### Results for crystals that contain indium: elastic constant C13, elastic constant C12 and maximum zone-centre phonon frequency without LO shift

The table below lists the elastic constant C13, elastic constant C12 and maximum zone-centre phonon frequency without LO shift of 12 crystals that contain indium. All values were calculated with SevenNet-l3i5 in SevenNet 0.13.0. The calculations describe each crystal as given, but they do not tell whether all of them can be made. Some of them exist only on paper.

```
crystal             C13 (GPa)  C12 (GPa)  max. phonon at Γ, no LO shift (cm⁻¹)
In5BiSb4 (R3m)           29.4       30.9                                 152.2
YInP2 (P4/mmm)           49.9       65.6                                 271.2
InRuSn4 (I4/mcm)         47.8       42.9                                 142.9
ScInN2 (P3m1)            93.4      121.7                                 591.2
In3AgP2Te2 (P-4m2)       33.1       24.0                                 315.1
YScInN3 (P3m1)          106.4      128.8                                 590.8
GaInCu2O4 (P-3m1)       106.0       89.3                                 692.5
CuInS2 (P6_3/mmc)        45.6       29.6                                 428.1
AlGa2InO6 (P-3m1)       117.0      185.1                                 638.0
ScInO3 (R-3)            107.5      137.7                                 591.1
Sc2AlInO6 (R3)          105.9      141.8                                 643.5
MgIn3 (P4/mmm)           31.4       33.0                                 148.8
```

No crystal here exceeds GaInCu2O4 in maximum zone-centre phonon frequency without LO shift, which reaches 692.5 cm⁻¹, and none falls below InRuSn4, which comes to 142.9 cm⁻¹. As a rule, where the maximum zone-centre phonon frequency without LO shift is higher, the elastic constant C13 is higher too. The tendency does not hold for Sc2AlInO6 compared with ScInO3. With 643.5 cm⁻¹ its maximum zone-centre phonon frequency without LO shift is higher than the 591.1 cm⁻¹ of ScInO3, while its elastic constant C13 of 105.9 GPa is lower than 107.5 GPa. A further exception is In5BiSb4: its maximum zone-centre phonon frequency without LO shift of 152.2 cm⁻¹ is higher than that of InRuSn4 (142.9 cm⁻¹), yet its elastic constant C13 of 29.4 GPa is lower than that of InRuSn4, which is 47.8 GPa. Splitting the table into the 4 crystals that contain oxygen and the rest gives mean maximum zone-centre phonon frequency without LO shift values of 641.3 cm⁻¹ and 330.0 cm⁻¹.